Crystals of the CsCl type: lattice parameter a, density and density of states near the Fermi level

For 13 crystals of the CsCl type, the lattice parameter a, density and density of states near the Fermi level were calculated with LAK in VASP, and the results are collected below. Only the mean atomic mass is not a calculated result. It is obtained from the formula.

| crystal | a (Å) | density (g/cm³) | mean atomic mass (u) | DOS within 0.2 eV of the Fermi level (states/eV per atom) |
|---|---|---|---|---|
| AlRh | 3.007 | 7.9 | 64.9 | 0.24 |
| MgAg | 3.366 | 5.8 | 66.1 | 0.28 |
| AlPd | 3.092 | 7.5 | 66.7 | 0.31 |
| AlPt | 3.082 | 12.6 | 111.0 | 0.31 |
| CoB | 2.480 | 7.6 | 34.9 | 0.41 |
| MgPd | 3.205 | 6.6 | 65.4 | 0.43 |
| AlNi | 2.893 | 5.9 | 42.8 | 0.43 |
| YCu | 3.529 | 5.8 | 76.2 | 0.58 |
| NbMo | 3.267 | 9.0 | 94.4 | 0.63 |
| CsK | 5.723 | 1.5 | 86.0 | 0.90 |
| TiNi | 3.030 | 6.4 | 53.3 | 1.25 |
| TiRh | 3.136 | 8.1 | 75.4 | 1.43 |
| ZrCu | 3.314 | 7.1 | 77.4 | 1.55 |

On the whole, the mean atomic mass is higher where the lattice parameter a is larger, although the rule is not strict. Not every pair fits, however. Compared with AlPt, MgAg has the larger lattice parameter a, 3.366 Å against 3.082 Å, and still its mean atomic mass of 66.1 u is lower than the 111.0 u of AlPt. YCu and NbMo likewise break the trend: YCu has the larger lattice parameter a (3.529 Å against 3.267 Å), yet its mean atomic mass of 76.2 u is lower than the 94.4 u found for NbMo. The comparison of AlPd with AlPt shows that a similar lattice parameter a (3.092 Å and 3.082 Å) does not imply a similar mean atomic mass (66.7 u and 111.0 u).